## Films that contain oxygen: electron affinity and band gap

For 8 films that contain oxygen, the table gives the electron affinity and band gap as calculated with RPBE in GPAW. Before these calculations, the crystal structures had been relaxed with PBEsol.

| crystal | crystal structure | film | electron affinity (eV) | band gap (eV) |
|---|---|---|---|---|
| Al2O3(0001) | R-3c | 17.4 Å | 1.5 | 4.87 |
| LiTaO3(11-20) | R3c | 5.1 Å | 2.3 | 3.83 |
| SiO2(0001) | P3_221 | 5.4 Å | 4.2 | 3.70 |
| Li2GeO3(110) | Cmc2_1 | 9.5 Å | 2.0 | 3.52 |
| Ga2O3(100) | – | 12 Å, Ga at the surface | 4.8 | 2.26 |
| TaNO(100) | C2/m | 18.6 Å | 4.6 | 2.09 |
| ZrSO(001) | P2_13 | 8.5 Å | 2.8 | 1.98 |
| GeSnO4(100) | Cmmm | 12.9 Å | 7.0 | 0.73 |

In most cases, a crystal with a larger electron affinity has a smaller band gap. Not all crystals follow this. Ga2O3(100) has a larger electron affinity than ZrSO(001) (4.8 eV against 2.8 eV) but a larger band gap (2.26 eV against 1.98 eV). The electron affinity ranges from 1.5 eV for Al2O3(0001) to 7.0 eV for GeSnO4(100).